The table lists density and volume per atom for 17 crystals that contain cobalt, calculated with SevenNet-0 in SevenNet.

```
crystal            density (g/cm³)  volume per atom (Å³)
SrCo2Ge2 (I4/mmm)             6.47                  18.0
Co2Ir (P3m1)                 13.92                  12.3
CoRu2 (fluorite)             10.42                  13.9
Co3NiSi8 (Pm-3m)              4.92                  13.0
Fe3CoB4 (Pm)                  7.09                   7.9
Co2Si (P6_3/mmc)              7.59                  10.6
Co3NiSi8 (C2/m)               4.91                  13.0
FeCo (R-3m)                   8.44                  11.3
Co3PtSi4 (R3)                 8.45                  11.9
FeCo7 (P4/mmm)                8.91                  10.9
ZrCoAs (P4/nmm)               7.14                  17.5
Al4CoNiPt2 (Pm)               9.16                  14.0
FeCo2SnC (P4/mmm)             8.77                  11.5
CoAg (WC type)                9.50                  14.6
Co4NiSi10 (Immm)              4.92                  12.9
CoNiSiGe (P2_1/m)             7.20                  12.6
CoNiPd2 (P2/m)               10.22                  13.4
```

The largest volume per atom in the table belongs to SrCo2Ge2 (18.0 Å³), the smallest volume per atom to Fe3CoB4 (7.9 Å³). No clear relation between density and volume per atom is seen in this table.

Dividing the mean atomic mass (u) by the volume per atom (Å³) and multiplying by 1.6605 gives the density in g/cm³. Averaged over the 4 crystals that contain iron, the volume per atom is 10.4 Å³. Over the others it is 13.7 Å³.